Films that contain sulfur, calculated surface energy, band gap, electron affinity and ionisation energy

The table holds surface energy, band gap, electron affinity and ionisation energy for 8 films that contain sulfur. The values come from PBEsol calculations run in VASP.

```
crystal,crystal structure,film,surface energy (J/m²),band gap (eV),electron affinity (eV),ionisation energy (eV)
LiGaS2(100),Pna2_1,13.1 Å,0.54,2.453,3.612,6.06
AgBiS2(11-20),R-3m,8.0 Å,0.49,0.776,3.942,4.72
Sn7Se5S2(110),C2/m,8.1 Å,0.35,0.625,4.148,4.77
Cd5SeS4(11-20),R3m,4.2 Å,0.34,2.054,3.860,5.91
Zn5Te3S2(11-20),R3m,6.1 Å,0.32,1.722,3.756,5.48
Pb2SeS(11-20),R-3m,4.3 Å,0.27,1.637,3.189,4.83
MgHg4S5(100),I-4m2,4.1 Å,0.25,1.353,4.283,5.64
Cd2SnPb2S5(11-20),R3m,4.0 Å,0.23,1.905,3.219,5.12
```

Sorting by surface energy gives no recognisable order in electron affinity. The highest surface energy in the table belongs to LiGaS2(100) (0.54 J/m²), the lowest to Cd2SnPb2S5(11-20) (0.23 J/m²).